The values of density, formation energy and volume per atom in this table are calculated, not measured. They come from MACE-MPA-0 runs in MACE for 8 crystals that contain tungsten.

```json
[
  {"crystal": "RuW3", "structure": "Pm-3n", "density (g/cm³)": 17.94, "formation energy (eV/atom)": 0.067, "volume per atom (Å³)": 15.098},
  {"crystal": "Ta3WC4", "structure": "C2/m", "density (g/cm³)": 14.57, "formation energy (eV/atom)": -0.444, "volume per atom (Å³)": 11.034},
  {"crystal": "CrWN2", "structure": "P4/mmm", "density (g/cm³)": 11.72, "formation energy (eV/atom)": -0.190, "volume per atom (Å³)": 9.347},
  {"crystal": "W3Si", "structure": "P4_2/nbc", "density (g/cm³)": 16.09, "formation energy (eV/atom)": -0.060, "volume per atom (Å³)": 14.950},
  {"crystal": "TiAl2Co2W", "structure": "P-4m2", "density (g/cm³)": 8.32, "formation energy (eV/atom)": -0.247, "volume per atom (Å³)": 13.427},
  {"crystal": "Ag2WSnS6", "structure": "R3", "density (g/cm³)": 5.54, "formation energy (eV/atom)": -0.168, "volume per atom (Å³)": 21.284},
  {"crystal": "MnW2B2", "structure": "P4/mbm", "density (g/cm³)": 14.10, "formation energy (eV/atom)": -0.419, "volume per atom (Å³)": 10.465},
  {"crystal": "W5Mo", "structure": "Cmmm", "density (g/cm³)": 17.61, "formation energy (eV/atom)": -0.002, "volume per atom (Å³)": 15.956}
]
```

The formation energy and the volume per atom tend to rise together. Some crystals do not follow this. Compare RuW3 with Ag2WSnS6. The formation energy of RuW3 is higher, at 0.067 eV/atom versus -0.168 eV/atom. Its volume per atom, at 15.098 Å³ versus 21.284 Å³, is smaller all the same. Likewise, CrWN2 has a higher formation energy than Ta3WC4, at -0.190 eV/atom compared with -0.444 eV/atom. Its volume per atom of 9.347 Å³ is nevertheless smaller than the 11.034 Å³ of Ta3WC4.